# Surface energy and mean nearest-neighbour distance of films with (11-20) faces

The surface energy and mean nearest-neighbour distance of 11 films with (11-20) faces were calculated with PET-OMat-S in UPET 0.3.1 and are gathered in the table that follows.

```
crystal,crystal structure,film,surface energy (J/m²),mean nearest-neighbour distance (Å)
B2PN(11-20),P3m1,10.1 Å,-0.136,1.642
Si3C(11-20),P3m1,8.4 Å,0.670,1.998
ZnBeS2(11-20),R3m,5.4 Å,0.445,2.114
CoNiSi4(11-20),R-3m,3.7 Å,1.450,2.299
MgZn2CdS4(11-20),P3m1,9.8 Å,0.346,2.374
In5As2P2N(11-20),R3m,8.3 Å,0.379,2.456
SiGe2Pb(11-20),R3m,10.6 Å,0.526,2.509
Cd5TeSeS3(11-20),R3m,8.5 Å,0.236,2.572
In2AsP(11-20),P3m1,8.4 Å,0.437,2.580
CdPbTeSe(11-20),R3m,4.3 Å,0.090,2.723
SrGe2(11-20),CdI2 type,8.4 Å,0.635,2.790
```

The largest mean nearest-neighbour distance in the set belongs to SrGe2(11-20) (2.790 Å), and the smallest belongs to B2PN(11-20) (1.642 Å). No consistent pattern links the mean nearest-neighbour distance to the surface energy among these crystals.